# Computed densities of states near the Fermi level for crystals that contain sulfur

The 11 crystals that contain sulfur in the table below were treated with rSCAN in GPAW 26.7.0, and their calculated densities of states near the Fermi level are listed. Prior to these calculations, all structures were relaxed with PBEsol. The mean atomic mass is not a calculated quantity but follows directly from the chemical formula.

| crystal | structure | DOS within 0.2 eV of the Fermi level (states/eV per atom) | mean atomic mass (u) |
|---|---|---|---|
| TaVS5 | I4mm | 0.5 | 56.0 |
| Cu2BiPS2 | I4/mmm | 0.7 | 71.9 |
| InCuTeS | R3m | 0.2 | 84.5 |
| YCu2PS2 | I4/mmm | 0.8 | 51.8 |
| Li2NbOsS6 | R-3 | 0.7 | 48.9 |
| NbVS4 | Cmmm | 0.6 | 45.3 |
| Li2TiNiS4 | P2/m | 0.1 | 31.1 |
| La2TiGaS6 | Fm-3m | 0.5 | 58.8 |
| LaS | rock salt | 0.5 | 85.5 |
| Al3AsS3 | R3m | 0.4 | 36.0 |
| CoS | NiAs type | 0.6 | 45.5 |

At 0.8 states/eV per atom, the density of states near the Fermi level of YCu2PS2 is the highest in the set. The lowest value, 0.1 states/eV per atom, belongs to Li2TiNiS4. For the crystals in the table, the mean atomic mass and the density of states near the Fermi level appear to be unrelated.